# A table of point defects in crystals that contain tin with their maximum shift of a host atom and density of states near the Fermi level

For 15 point defects in crystals that contain tin, the maximum shift of a host atom and density of states near the Fermi level were calculated with PBE, using CP2K, and are collected in the table that follows.

| crystal | crystal structure | defect | max. shift of a host atom (Å) | DOS within 0.4 eV of the Fermi level (states/eV per atom) |
|---|---|---|---|---|
| Si5Ge2SnC4 | Cm | Si vacancy (site 1 of 5), cell of 23 atoms | 0.878 | 0.17 |
| CdSnTe2 | Cmmm | Sn-on-Te antisite (site 4 of 4), cell of 24 atoms | 0.272 | 0.31 |
| Ge2Sn | P3m1 | Ge vacancy (next to 1 Ge and 3 Sn), cell of 23 atoms | 0.293 | 0.26 |
| Si3Ge2SnC2 | P3m1 | Si-on-Ge antisite (3-fold site), cell of 32 atoms | 0.036 | 0.09 |
| Sn4As3P | Pm-3m | As vacancy, cell of 31 atoms | 0.018 | 0.43 |
| Si4GeSn3 | R3m | Sn-on-Si antisite (site 4 of 4), cell of 32 atoms | 0.191 | 0.06 |
| Li4Mg2SnPb | R-3m | Li-on-Sn antisite, cell of 32 atoms | 0.049 | 0.28 |
| Si2Ge3Sn | P3m1 | Sn interstitial, cell of 25 atoms | 2.238 | 0.28 |
| Sn4As3 | R-3m | Sn vacancy (3-fold site), cell of 27 atoms | 0.358 | 0.39 |
| SiGe2Sn | R3m | Sn-on-Si antisite (site 2 of 2), cell of 32 atoms | 0.154 | 0.08 |
| Ge7Sn | Amm2 | Sn-on-Ge antisite (site 5 of 5), cell of 32 atoms | 0.129 | 0.07 |
| Si4Ge6SnPb | Pm | Pb interstitial, cell of 25 atoms | 2.294 | 0.22 |
| Si3Ge5Sn2 | R3m | Si vacancy (site 1 of 3), cell of 29 atoms | 2.021 | 0.22 |
| Mg2Sn | antifluorite | Mg vacancy, cell of 23 atoms | 0.057 | 0.24 |
| Si3Ge2Sn2C3 | P3m1 | Li interstitial, cell of 31 atoms | 0.110 | 0.13 |

- Among these crystals, the Pb interstitial in Si4Ge6SnPb has the largest maximum shift of a host atom and the As vacancy in Sn4As3P the smallest.
- No clear tendency links the density of states near the Fermi level with the maximum shift of a host atom in this set of crystals.
- If we separate the 8 crystals that contain silicon from the rest, we find a mean maximum shift of a host atom of 0.990 Å for them and of 0.168 Å for the others.